### Point defects in crystals that contain tin and their distance to the site's neighbours, density of states near the Fermi level and change in volume per atom

So what we're looking at is distance to the site's neighbours, density of states near the Fermi level and change in volume per atom for 13 point defects in crystals that contain tin, all calculated with r2SCAN in the unnamed code.

```
crystal      crystal structure                                            defect  mean distance to neighbours (Å)  DOS within 0.4 eV of the Fermi level (states/eV per atom)  change in volume (%)
Au5Sn                      R32                         W-doped, cell of 24 atoms                             2.92                                                       0.35                   0.3
In3Au4Sn3                 P3m1                        Ag-doped, cell of 30 atoms                             2.87                                                       0.35                   0.1
Cu2AuPd6Sn3               Pmmm                                            25% Ga                             2.82                                                       0.40                   1.5
ZnNiSn2                  P-3m1  11.1% Ag, −2% biaxial strain in the (0001) plane                             2.79                                                       0.34                   1.0
Sn5Se7                    C2/m                                          6.67% Bi                             2.78                                                       0.29                  -0.4
Ge5Sn3                      Pm                                          8.33% Sb                             2.73                                                       0.16                   0.9
PtSn2                 fluorite                        Ni-doped, cell of 24 atoms                             2.73                                                       0.34                  -1.3
Si2GeSn                  P-6m2                        Pb-doped, cell of 32 atoms                             2.63                                                       0.10                   0.5
Si2Ge7Sn                   R3m                        As-doped, cell of 30 atoms                             2.52                                                       0.14                   0.7
Si3Ge2Sn2C3                R3m                                          12.5% In                             2.46                                                       0.09                   1.1
Si6SnC                   P-42m                        Sb-doped, cell of 32 atoms                             2.40                                                       0.16                   2.3
Si5Sn                    P-3m1                                             10% P                             2.34                                                       0.13                  -0.9
Si3Ge3Sn2C2                 Cm                         B-doped, cell of 30 atoms                             1.97                                                       0.09                   0.6
```

If you sort by distance to the site's neighbours, you'll see that the density of states near the Fermi level mostly goes up along with it, so a larger distance to the site's neighbours tends to come with a higher density of states near the Fermi level. Against the trend, Pb-doped Si2GeSn has a larger distance to the site's neighbours than Sb-doped Si6SnC, 2.63 Å against 2.40 Å, and a density of states near the Fermi level that is lower, 0.10 states/eV per atom against 0.16 states/eV per atom. Going by the trend, Si3Ge2Sn2C3 with 12.5% In has the larger distance to the site's neighbours, 2.46 Å against 2.34 Å for Si5Sn with 10% P, so one would expect the usual ordering in density of states near the Fermi level. It does not hold here either, since 0.09 states/eV per atom for Si3Ge2Sn2C3 with 12.5% In is lower than 0.13 states/eV per atom for Si5Sn with 10% P. The 6 crystals that contain silicon have a mean density of states near the Fermi level of 0.12 states/eV per atom, and the rest have one of 0.32 states/eV per atom.